For 8 crystals that contain tellurium, the maximum zone-centre phonon frequency without LO shift, elastic constant C33, Debye temperature and minimum optical phonon frequency given in the table were obtained from Stillinger-Weber calculations performed with LAMMPS.

```
crystal,structure,"max. phonon at Γ, no LO shift (cm⁻¹)",C33 (GPa),elastic Debye temperature (K),min. optical phonon at Γ (cm⁻¹)
Zn3Hg3Te5S,P3m1,374,81.35,165.82,22
Zn4Hg2Te3Se3,P3m1,313,93.99,204.30,25
ZnCd2HgTe4,P3m1,262,71.33,177.92,31
Zn3Cd2Te4Se,R3m,275,81.45,210.69,32
Cd6TeSeS4,P3m1,369,108.82,281.74,37
Cd4TeS3,P3m1,368,107.55,277.90,50
Zn5TeS4,I-4m2,457,99.36,293.78,52
Zn2TeSe,I-42d,318,109.49,273.28,103
```

The minimum optical phonon frequency and the Debye temperature tend to increase together, so that crystals whose minimum optical phonon frequency is higher mostly show a higher Debye temperature. This trend does not hold for every pair, however. Of Zn2TeSe and Cd6TeSeS4, Zn2TeSe has the higher minimum optical phonon frequency (103 cm⁻¹ against 37 cm⁻¹), yet its Debye temperature (273.28 K) is lower than that of Cd6TeSeS4 (281.74 K).